## Calculated density of states near the Fermi level, mean nearest-neighbour distance and density of crystals of space group P4/mmm that contain tungsten

For 9 crystals of space group P4/mmm that contain tungsten we computed the density of states near the Fermi level, mean nearest-neighbour distance and density at the r2SCAN level in VASP. The results are given in the following table. We list the mean atomic mass for reference. It is taken from the formula rather than computed.

| crystal | DOS within 0.2 eV of the Fermi level (states/eV per atom) | mean nearest-neighbour distance (Å) | mean atomic mass (u) | density (g/cm³) |
|---|---|---|---|---|
| TiAl6W | 0.258 | 2.684 | 49.2 | 5.41 |
| KWN2F | 0.289 | 2.163 | 54.0 | 6.80 |
| Al5AgWMo | 0.131 | 2.722 | 65.3 | 7.09 |
| RbWN2F | 0.317 | 2.186 | 63.3 | 7.64 |
| CsWN2F | 0.372 | 2.226 | 72.8 | 8.19 |
| Al5RuW2 | 0.522 | 2.686 | 75.5 | 8.48 |
| AlW | 0.504 | 2.702 | 105.4 | 11.44 |
| Co2RhW | 0.463 | 2.590 | 101.2 | 13.54 |
| TaRu6W | 0.985 | 2.705 | 121.4 | 14.03 |

Crystals with a higher density tend to have a higher density of states near the Fermi level as well, though not in every case. For Co2RhW against Al5RuW2 it works the other way: the higher density belongs to Co2RhW (13.54 g/cm³ against 8.48 g/cm³), but the density of states near the Fermi level of Co2RhW is lower (0.463 states/eV per atom against 0.522 states/eV per atom). For the density of states near the Fermi level, the range runs from 0.131 states/eV per atom for Al5AgWMo up to 0.985 states/eV per atom for TaRu6W. Going down the group in the series KWN2F 0.289 states/eV per atom, RbWN2F 0.317 states/eV per atom, CsWN2F 0.372 states/eV per atom, the density of states near the Fermi level increases at every step.